For 19 films with (100) faces we calculated the mean nearest-neighbour distance and surface energy with SevenNet-0 in SevenNet 0.13.0. The values are set out in the following table.

| crystal | crystal structure | film | mean nearest-neighbour distance (Å) | surface energy (J/m²) |
|---|---|---|---|---|
| ThSiO4(100) | I4_1/amd | 10.7 Å | 1.76 | 0.8 |
| MgZnF4(100) | Cmmm | 13.4 Å | 2.00 | 0.4 |
| Ti2Mo2CN(100) | Imm2 | 6.3 Å | 2.03 | 1.9 |
| ZrO2(100) | P4_2/nmc | 7.2 Å | 2.05 | 0.9 |
| TiMoC(100) | I-4m2 | 6.3 Å | 2.05 | 2.1 |
| HfO2(100) | P4_2/nmc | 5.3 Å | 2.14 | 1.6 |
| Sr2FeCuSO3(100) | P4/nmm | 7.7 Å | 2.17 | 0.7 |
| AlIn2As2N(100) | Imm2 | 5.8 Å | 2.29 | 0.4 |
| NiPtSi2(100) | Pmn2_1 | 7.0 Å | 2.32 | 1.0 |
| NbCoNiSi2(100) | I-4m2 | 3.6 Å | 2.32 | 1.9 |
| Bi2SO2(100) | I4/mmm | 5.7 Å | 2.39 | 0.7 |
| AlCu(100) | C2/m | 13.9 Å | 2.46 | 1.1 |
| AlIn2SbP2(100) | I4mm | 5.6 Å | 2.55 | 0.4 |
| WMoSi4(100) | C2/m | 7.8 Å | 2.56 | 1.2 |
| NbPd3(100) | I4/mmm | 3.9 Å | 2.66 | 1.4 |
| Ta2NbAl9(100) | C2/m | 8.5 Å | 2.70 | 1.7 |
| Zr4CuAg(100) | C2/m | 5.7 Å | 2.80 | 1.9 |
| Tl2CdSnTe4(100) | I-42m | 13.0 Å | 3.01 | 0.1 |
| MgPb(100) | Pmma | 10.7 Å | 3.20 | 0.3 |

For this set of crystals, knowing the surface energy gives little guide to the mean nearest-neighbour distance. Splitting the table, the 3 crystals that contain molybdenum give a mean surface energy of 1.7 J/m² and the others 1.0 J/m².